This table collects calculated values of minimum direct gap, formation energy and mean nearest-neighbour distance for 11 crystals that contain oxygen. The calculations used HSE06 as implemented in VASP 6.6.1.

| crystal | structure | minimum direct gap (eV) | formation energy (eV/atom) | mean nearest-neighbour distance (Å) |
|---|---|---|---|---|
| BaMoO4 | I4_1/a | 5.74 | −2.625 | 1.928 |
| TaNO | P2_1/c | 3.36 | −2.064 | 2.022 |
| Sr2VAlO6 | Fm-3m | 2.75 | −2.946 | 2.038 |
| ZnSnO3 | I4/mcm | 2.23 | −1.274 | 2.056 |
| Ca2HfO4 | I4/mmm | 5.47 | −3.278 | 2.078 |
| LaInAu2O4 | C2/m | 2.57 | −1.620 | 2.079 |
| Sr2NbAlO6 | Fm-3m | 4.61 | −3.154 | 2.087 |
| LaY2Sc3O9 | Cm | 5.03 | −3.629 | 2.134 |
| CaZrO3 | I4/mcm | 5.43 | −3.409 | 2.155 |
| Ba2BiSbO6 | R-3 | 4.00 | −2.097 | 2.180 |
| LuMgNO | P4/mmm | 2.14 | −2.250 | 2.233 |

The mean nearest-neighbour distance ranges from 1.928 Å for BaMoO4 to 2.233 Å for LuMgNO. Within this set, knowing the formation energy of a crystal says little about its mean nearest-neighbour distance.